# Computed density and volume per atom for crystals of space group P4/mmm that contain sulfur

Calculated values, SevenNet-l3i5 in SevenNet: density and volume per atom for 8 crystals of space group P4/mmm that contain sulfur, one row per crystal. The mean atomic mass is fixed by the formula, so it is not part of the calculated results.

```json
[
  {"crystal": "Mg3Ag2P2S", "density (g/cm³)": 4.4, "mean atomic mass (u)": 48, "volume per atom (Å³)": 17.94},
  {"crystal": "LaYGa2S6", "density (g/cm³)": 4.4, "mean atomic mass (u)": 56, "volume per atom (Å³)": 20.94},
  {"crystal": "Cd2SeS", "density (g/cm³)": 6.2, "mean atomic mass (u)": 84, "volume per atom (Å³)": 22.37},
  {"crystal": "RbLaSn2S6", "density (g/cm³)": 4.3, "mean atomic mass (u)": 65, "volume per atom (Å³)": 25.53},
  {"crystal": "Hg2TeS", "density (g/cm³)": 9.1, "mean atomic mass (u)": 140, "volume per atom (Å³)": 25.71},
  {"crystal": "Sn3PbSeS3", "density (g/cm³)": 5.9, "mean atomic mass (u)": 92, "volume per atom (Å³)": 26.18},
  {"crystal": "TlBiSeS", "density (g/cm³)": 7.9, "mean atomic mass (u)": 131, "volume per atom (Å³)": 27.60},
  {"crystal": "Ba2TeS", "density (g/cm³)": 4.6, "mean atomic mass (u)": 109, "volume per atom (Å³)": 38.88}
]
```

Of all rows, Hg2TeS shows the highest density, at 9.1 g/cm³. The lowest density belongs to RbLaSn2S6, at 4.3 g/cm³. On the whole the density goes up with the mean atomic mass, with some exceptions. I note Ba2TeS as an exception. Against Cd2SeS, it has the higher mean atomic mass (109 u against 84 u), while its density is lower (4.6 g/cm³ against 6.2 g/cm³). Why is Ba2TeS less dense than Cd2SeS despite the heavier atoms? Its volume per atom is larger: 38.88 Å³ compared with 22.37 Å³. That accounts for it.